What follows is a table of 7 crystals that contain molybdenum together with their formation energy, mean nearest-neighbour distance and density of states near the Fermi level, each value calculated with PBEsol in the unnamed code.

| crystal | structure | formation energy (eV/atom) | mean nearest-neighbour distance (Å) | DOS within 0.2 eV of the Fermi level (states/eV per atom) |
|---|---|---|---|---|
| WMo2 | C2/m | -0.007 | 2.715 | 0.541 |
| TiNbMo2 | Cmmm | -0.082 | 2.688 | 1.042 |
| TiAl6Mo | P4/mmm | -0.362 | 2.677 | 0.355 |
| AlWMo2 | P4_2/mmc | -0.189 | 2.535 | 0.438 |
| WMoB | P3m1 | -0.185 | 2.154 | 0.403 |
| TiMoCN | P4mm | -0.807 | 2.114 | 0.526 |
| NbMoN | P3m1 | -0.584 | 2.111 | 0.618 |

Among all entries, WMo2 shows the largest mean nearest-neighbour distance and NbMoN the smallest mean nearest-neighbour distance, with values of 2.715 Å and 2.111 Å respectively. Comparing the columns shows that a larger mean nearest-neighbour distance mostly accompanies a higher formation energy, even if the pattern has exceptions. Not every pair fits the tendency. The formation energy of WMoB (-0.185 eV/atom) is higher than that of TiAl6Mo (-0.362 eV/atom), but the mean nearest-neighbour distance of WMoB, 2.154 Å, is smaller than the 2.677 Å found for TiAl6Mo.